**Results for point defects in crystals that contain nickel: outward shift of the neighbours and maximum shift of a host atom**

So far I have finished 12 point defects in crystals that contain nickel. The table shows their outward shift of the neighbours and maximum shift of a host atom, all calculated with EAM in LAMMPS 22 Jul 2025.

```
crystal      crystal structure                                                             defect  mean outward shift of neighbours (Å)  max. shift of a host atom (Å)
Fe2CoNi5                  Pmmm                         Ni vacancy (site 4 of 4), cell of 31 atoms                                −0.036                          0.067
Al5Ni                     Cmmm                                Al-on-Ni antisite, cell of 36 atoms                                 0.067                          0.092
Al3Ni2                   P-3m1                                       Ni vacancy, cell of 29 atoms                                −0.035                          0.227
NiCu                      R-3m                                       Ni vacancy, cell of 31 atoms                                −0.029                          0.041
Fe4CoNi3                  Cmmm                                Ni-on-Fe antisite, cell of 32 atoms                                 0.002                          0.006
CoNiPt                    I4mm                                Pt-on-Ni antisite, cell of 27 atoms                                 0.029                          0.046
ZrNi2              cubic Laves                                Zr-on-Ni antisite, cell of 24 atoms                                 0.083                          0.086
Ni7Ag                    Fm-3m              Ni vacancy (next to 2 Ag and 10 Ni), cell of 31 atoms                                −0.022                          0.162
Fe6Co3Ni2Pd               Cmmm  Ni-on-Fe antisite (next to 4 Co, 4 Fe and 4 Ni), cell of 24 atoms                                 0.003                          0.010
FeNi                    P4/mmm                                       Ni vacancy, cell of 31 atoms                                −0.026                          0.044
FeNi6Pt                 P4/mmm                                Ni-on-Pt antisite, cell of 32 atoms                                −0.026                          0.028
Al5Ni3                    C2/m                         Ni vacancy (site 1 of 2), cell of 31 atoms                                 0.002                          0.069
```

Among these results, the Ni-on-Fe antisite in Fe4CoNi3 has the smallest maximum shift of a host atom (0.006 Å) and the Ni vacancy in Al3Ni2 the largest maximum shift of a host atom (0.227 Å). I looked for a trend between outward shift of the neighbours and maximum shift of a host atom but found none that is clear in these data. For the 3 entries that contain aluminium, I get a mean maximum shift of a host atom of 0.129 Å. The other crystals give a mean of 0.054 Å.